Calculated elastic constant C11, volume per atom, shear modulus and elastic constant C12 of crystals with the fluorite structure

The table lists the calculated elastic constant C11, volume per atom, shear modulus and elastic constant C12 of 14 crystals with the fluorite structure, obtained at the PET-MAD-S 1.6 level with UPET 0.3.1.

| crystal | C11 (GPa) | volume per atom (Å³) | shear modulus (GPa) | C12 (GPa) |
|---|---|---|---|---|
| BaI2 | 38.66 | 47.592 | 6.5 | 12.68 |
| BaBr2 | 45.15 | 38.361 | 10.1 | 15.52 |
| CaCl2 | 98.73 | 25.067 | 15.1 | 18.00 |
| BaCl2 | 52.79 | 32.949 | 12.5 | 20.29 |
| CaH2 | 85.08 | 13.014 | 30.5 | 21.29 |
| LaH2 | 84.48 | 15.216 | 36.1 | 32.35 |
| LiGa2 | 49.56 | 16.873 | 9.6 | 35.40 |
| BaF2 | 95.35 | 19.764 | 28.4 | 43.86 |
| YH2 | 115.75 | 11.815 | 47.2 | 48.57 |
| PtPb2 | 112.37 | 25.835 | 23.7 | 48.93 |
| PtSn2 | 122.38 | 22.665 | 22.6 | 55.48 |
| PbF2 | 110.24 | 17.365 | 25.2 | 56.38 |
| AuGe2 | 129.46 | 20.475 | 15.6 | 81.83 |
| MoH2 | 356.50 | 7.065 | 112.8 | 108.97 |

Among these crystals, BaI2 had the largest volume per atom, at 47.592 Å³, and MoH2 the smallest, at 7.065 Å³. Crystals with a larger volume per atom mostly had a lower shear modulus. One exception was PtPb2 compared with LiGa2. Its volume per atom was larger, at 25.835 Å³ versus 16.873 Å³, but its shear modulus, at 23.7 GPa, was higher than the 9.6 GPa of LiGa2. Where only one element changed, moving down its group, the volume per atom went up steadily: BaF2 19.764 Å³, BaCl2 32.949 Å³, BaBr2 38.361 Å³, BaI2 47.592 Å³.